For 9 crystals that contain indium, the density, formation energy and volume per atom were calculated with PBE using Quantum ESPRESSO. The results are collected in the following table. Unlike the other columns, the mean atomic mass is derived from the formula alone and not from the calculations. PBE usually gives volumes slightly larger than measured, and so densities slightly too low.

```
crystal       structure  density (g/cm³)  formation energy (eV/atom)  mean atomic mass (u)  volume per atom (Å³)
In3I2Br           P-6m2              4.5                       -0.62                   113                  41.5
Ga5InSb3As2P         Cm              5.1                       -0.22                    84                  27.2
In5Sb3As2           R3m              5.4                       -0.15                   109                  33.7
Y2GaInN4          P-42m              5.4                       -0.72                    52                  16.0
AlInCu2O4          P2/m              5.7                       -1.52                    42                  12.1
ScInN2             Amm2              6.4                       -0.76                    47                  12.3
In6IrSi2O8        Fm-3m              6.8                       -1.57                    63                  15.4
In6IrSn2O8        Fm-3m              7.4                       -1.21                    73                  16.6
In3Au8Bi          P-6m2             14.3                       -0.03                   177                  20.6
```

The crystals In3I2Br and AlInCu2O4 mark the two ends of the range in volume per atom, with 41.5 Å³ and 12.1 Å³, respectively. As a rule, though not without exceptions, a higher mean atomic mass is accompanied by a larger volume per atom.

The trend does not hold for all pairs. The mean atomic mass of In3Au8Bi is higher than that of In5Sb3As2 (177 u against 109 u), but its volume per atom is smaller (20.6 Å³ against 33.7 Å³). A comparison of group means shows that the 3 crystals that contain oxygen average 14.7 Å³ in volume per atom, and the others 25.2 Å³.